Calculations with r2SCAN+SOC in VASP 6.6.1 give the minimum direct gaps of the 6 crystals of four elements listed in the table below. All crystal structures were first relaxed with a different method, namely PBEsol, and then used in these calculations. One column stands apart: the mean atomic mass is fixed by the formula and is not a result of the calculations.

| crystal | structure | mean atomic mass (u) | minimum direct gap (eV) |
|---|---|---|---|
| Li3SbTe3S | R3m | 69.7 | 0.6 |
| LaCN2F | Cmcm | 39.6 | 3.1 |
| Li3VTe3S | R3m | 60.8 | 1.4 |
| ScCN2F | Cmcm | 20.8 | 2.3 |
| BiCN2F | Cmcm | 53.6 | 1.7 |
| Y6ScInN8 | R-3m | 50.3 | 1.2 |

As a broad tendency, the crystals with the higher mean atomic mass are those with the smaller minimum direct gap, but the tendency admits exceptions. One departure from the rule is found in LaCN2F, whose mean atomic mass of 39.6 u is higher than the 20.8 u of ScCN2F, while its minimum direct gap of 3.1 eV is larger than the 2.3 eV of ScCN2F. Of all the crystals in the table, LaCN2F has the largest minimum direct gap, 3.1 eV, and Li3SbTe3S the smallest, 0.6 eV. The 3 crystals that contain carbon have a mean minimum direct gap of 2.4 eV, the others one of 1.1 eV.